# Crystals that contain aluminium compared by minimum direct gaps

For 12 crystals that contain aluminium, the minimum direct gaps were computed at the RPBE level with GPAW 26.7.0. The table gives the results. Structures used here come from earlier relaxations with PBEsol. The mean atomic mass listed here is derived from the formula rather than calculated.

```
crystal    structure  minimum direct gap (eV)  mean atomic mass (u)
InAlSb2         P3m1                      0.6                 96.33
Al6Sb5As          Pm                      0.8                 70.47
InAlN2          P3m1                      1.0                 42.45
Al2InN3         P3m1                      1.2                 35.13
GaAlAs2        P-4m2                      1.2                 61.64
Ba2TaAlO6     P4/mmm                      1.4                 57.86
AlInAsN3        P2_1                      1.5                 43.12
AlAs        wurtzite                      1.9                 50.95
AlCuO2          R-3m                      2.6                 30.63
AlGa3O6           Cm                      2.9                 33.21
La2ScAlO6      Fm-3m                      3.3                 44.58
AlN         wurtzite                      4.2                 20.49
```

At the top of the minimum direct gap range stands AlN with 4.2 eV. At the bottom stands InAlSb2 with 0.6 eV. As the minimum direct gap grows, the mean atomic mass tends to fall, though not in every case.

An exception appears between AlAs (minimum direct gap 1.9 eV, mean atomic mass 50.95 u) and Al2InN3 (minimum direct gap 1.2 eV, mean atomic mass 35.13 u). The minimum direct gap is larger for AlAs, but its mean atomic mass is higher. The 4 crystals that contain indium have a mean minimum direct gap of 1.1 eV, the others one of 2.3 eV. Some of these crystals exist only on paper, and calculations like these cannot show which of them can be made.